A comparison of elastic constant C44, elastic constant C13 and minimum optical phonon frequency in crystals that contain iridium

Using SevenNet 0.13.0 with SevenNet-0, the elastic constant C44, elastic constant C13 and minimum optical phonon frequency were calculated for 7 crystals that contain iridium, and the results are collected in the table below.

| crystal | structure | C44 (GPa) | C13 (GPa) | min. optical phonon at Γ (cm⁻¹) |
|---|---|---|---|---|
| Al5Ni3CuIr | P4mm | 33 | 145.47 | 36 |
| TaCo2Ir | P4/mmm | 72 | 178.77 | 49 |
| Al2CuIrRu2 | P4/mmm | 76 | 190.85 | 70 |
| Ti4CrFe2Ir | R3m | 46 | 187.28 | 77 |
| ZrVIrSi2 | I-4m2 | 32 | 151.33 | 100 |
| PtIrO4 | P-42_1m | 53 | 220.62 | 100 |
| IrO2 | rutile | 59 | 247.04 | 125 |

Looking at the minimum optical phonon frequency, the two ends of the range are IrO2 with 125 cm⁻¹ and Al5Ni3CuIr with 36 cm⁻¹. As a rough trend, the minimum optical phonon frequency is higher for crystals whose elastic constant C13 is higher. Al2CuIrRu2 departs from this tendency: its elastic constant C13 is higher than that of ZrVIrSi2 (190.85 GPa against 151.33 GPa), yet its minimum optical phonon frequency is lower (70 cm⁻¹ against 100 cm⁻¹).